## Table of volume per atom, maximum atomic spin moment and formation energy for crystals that contain zirconium

The table below lists the volume per atom, maximum atomic spin moment and formation energy of 9 crystals that contain zirconium, calculated with PBEsol in VASP 6.6.1. The mean atomic mass is not a result of the calculations. It follows directly from the chemical formula.

\begin{tabular}{lrrrrr}
\hline
crystal & structure & volume per atom (Å³) & mean atomic mass (u) & max. spin moment of an atom (μB) & formation energy (eV/atom) \\
\hline
ZrVN2 & Imm2 & 10.365 & 43 & 0.4 & -1.33 \\
Zr2HfCr & Pmmm & 19.216 & 103 & 2.2 & 0.27 \\
SrCaZrCrO6 & Pmmm & 12.274 & 37 & 1.9 & -2.86 \\
Zr3VN4 & Pm-3m & 11.211 & 48 & 1.5 & -1.69 \\
ZrTiCoNiO6 & R3 & 10.480 & 35 & 2.5 & -2.20 \\
ZrHfWMoO8 & P2 & 13.311 & 56 & 2.1 & -2.59 \\
ZrCuTeO6 & P4\_2nm & 11.716 & 42 & 0.6 & -1.74 \\
ZrTiTa2Co8 & P3m1 & 12.322 & 81 & 0.6 & -0.29 \\
ZrTi2CrC4 & C2/m & 10.219 & 36 & 1.2 & -0.57 \\
\hline
\end{tabular}

As a rule, though not without exception, a crystal with a larger volume per atom also has a higher mean atomic mass. Compare SrCaZrCrO6 and ZrVN2: the volume per atom is 12.274 Å³ for SrCaZrCrO6 and 10.365 Å³ for ZrVN2, so SrCaZrCrO6 has the larger volume per atom. Its mean atomic mass, however, is lower: 37 u against 43 u.

With volume per atom values of 12.274 Å³ and 12.322 Å³, SrCaZrCrO6 and ZrTiTa2Co8 are almost equal in this respect. Their mean atomic masses, 37 u and 81 u, differ clearly. Of all entries, Zr2HfCr has the largest volume per atom (19.216 Å³) and ZrTi2CrC4 the smallest (10.219 Å³).

The calculations leave open whether each of these crystals can be made. Some exist only on paper.